# Point defects in crystals that contain cadmium: maximum gap near the Fermi level and maximum atomic spin moment

The maximum gap near the Fermi level and maximum atomic spin moment tabulated here were calculated for 9 point defects in crystals that contain cadmium. The calculations used PBE and were run in VASP.

| crystal | crystal structure | defect | max. gap near the Fermi level (eV) | max. spin moment of an atom (μB) |
|---|---|---|---|---|
| Mg2ZnCdO4 | P4mm | Cu-doped, cell of 32 atoms | 0.23 | 0.530 |
| CdS | I-4m2 | 6.25% Mn, +2% biaxial strain in the (001) plane | 0.63 | 4.252 |
| Li2Mn3CdO8 | R-3m | Mg-doped, cell of 28 atoms | 0.80 | 2.659 |
| Cd2As2O7 | C2/m | N-doped, cell of 33 atoms | 0.86 | 0.489 |
| Mg4CdSe5 | R3m | Mg vacancy (site 3 of 4), cell of 29 atoms | 1.61 | 0.265 |
| Cs2CdPbCl6 | P4/mmm | Se-doped, cell of 40 atoms | 1.71 | 0.503 |
| LiCdPO4 | C2 | Tl-doped, +1.6% biaxial strain in the (110) plane, cell of 35 atoms | 1.96 | 0.294 |
| CdAl2O4 | spinel | Al vacancy, cell of 27 atoms | 2.22 | 0.362 |
| CdBr2 | – | Br vacancy, sheet, cell of 35 atoms | 2.44 | 0.067 |

Taken as a whole, the table suggests that a smaller maximum atomic spin moment usually accompanies a larger maximum gap near the Fermi level. One departure from the trend involves the Al vacancy in CdAl2O4 and the Mg vacancy in Mg4CdSe5. The maximum gap near the Fermi level is 2.22 eV for the Al vacancy in CdAl2O4 and 1.61 eV for the Mg vacancy in Mg4CdSe5, whereas the maximum atomic spin moment is 0.362 μB and 0.265 μB respectively, so the maximum atomic spin moment of the Al vacancy in CdAl2O4 is larger despite its larger maximum gap near the Fermi level. Of the crystals listed, the Br vacancy in CdBr2 has the largest maximum gap near the Fermi level, at 2.44 eV, and Cu-doped Mg2ZnCdO4 the smallest maximum gap near the Fermi level, at 0.23 eV.